### Crystals of space group I4/mcm compared by formation energy, mean nearest-neighbour distance and density of states near the Fermi level

The table below lists the formation energy, mean nearest-neighbour distance and density of states near the Fermi level of 12 crystals of space group I4/mcm, as calculated with PBE in VASP.

```
crystal	formation energy (eV/atom)	mean nearest-neighbour distance (Å)	DOS within 0.2 eV of the Fermi level (states/eV per atom)
LuBiO3	-1.64	2.290	0.2
RbAgF3	-1.88	2.349	0.2
KAgF3	-1.87	2.357	0.2
Al2Cu	-0.16	2.538	0.3
Ta2Ni	-0.23	2.572	1.0
Ta2Si	-0.55	2.609	0.6
CaMnSe3	-0.90	2.630	0.3
Ga2Au	-0.13	2.648	0.3
Ga2Pt	-0.46	2.656	0.4
In2Ag	-0.03	2.971	0.4
Na2Au	-0.28	2.996	0.3
Na2Zn	0.03	3.043	0.4
```

In general, a larger mean nearest-neighbour distance goes together with a higher formation energy in this set, although the relation is not strict. An exception is CaMnSe3 compared with Al2Cu: its mean nearest-neighbour distance is larger, 2.630 Å against 2.538 Å, yet its formation energy, -0.90 eV/atom, is lower than the -0.16 eV/atom of Al2Cu. Another case of this kind concerns Na2Au and Ga2Au. The mean nearest-neighbour distance of Na2Au is larger, at 2.996 Å as opposed to 2.648 Å, while its formation energy is lower, with -0.28 eV/atom for Na2Au and -0.13 eV/atom for Ga2Au.